## The density and density of states near the Fermi level of crystals of space group I4/mcm compared

Here we look at 10 crystals of space group I4/mcm. Their density and density of states near the Fermi level, given in the table, come from calculations with PBEsol carried out in SIESTA. Note that the column for the mean atomic mass comes from the formula alone and not from the calculations.

| crystal | mean atomic mass (u) | density (g/cm³) | DOS within 0.2 eV of the Fermi level (states/eV per atom) |
|---|---|---|---|
| W2B | 126.16 | 17.211 | 0.570 |
| Ta2Ni | 140.20 | 15.317 | 0.974 |
| Ta2Si | 129.99 | 13.633 | 0.558 |
| PdPb2 | 173.61 | 12.319 | 0.487 |
| Mo2B | 67.57 | 9.366 | 0.694 |
| In2Ni | 96.11 | 8.791 | 0.459 |
| In2Ag | 112.50 | 8.409 | 0.394 |
| Cr2B | 38.27 | 6.942 | 0.856 |
| Al2Cu | 39.17 | 4.462 | 0.332 |
| KN3 | 20.28 | 1.232 | 1.971 |

Of all the crystals in the table, W2B has the highest density, 17.211 g/cm³, and KN3 the lowest, 1.232 g/cm³. Broadly speaking, the crystals with a higher mean atomic mass are also those with a higher density, though the link is a tendency rather than a rule. PdPb2 and W2B go against this tendency. PdPb2 has the higher mean atomic mass (173.61 u against 126.16 u), yet its density is lower: 12.319 g/cm³ against 17.211 g/cm³. Although the atoms of PdPb2 are heavier, it is the less dense of the two, because those atoms take up more room: the volume per atom is 23.402 Å³ for PdPb2, against 12.172 Å³ for W2B. Since density is mean atomic mass divided by volume per atom, the larger volume outweighs the larger mass. A second exception appears when In2Ag is compared with Mo2B. In2Ag has the higher mean atomic mass (112.50 u against 67.57 u), yet its density of 8.409 g/cm³ is lower than the 9.366 g/cm³ found for Mo2B. The density of In2Ag is lower than that of Mo2B even though In2Ag has the heavier atoms. This is explained by the volume per atom, which is 22.216 Å³ for In2Ag and only 11.980 Å³ for Mo2B. Because density equals mean atomic mass over volume per atom, the extra room taken by each atom of In2Ag more than cancels its extra mass. The density increases steadily through the series Cr2B 6.942 g/cm³, Mo2B 9.366 g/cm³, W2B 17.211 g/cm³, in which one element descends its group of the periodic table.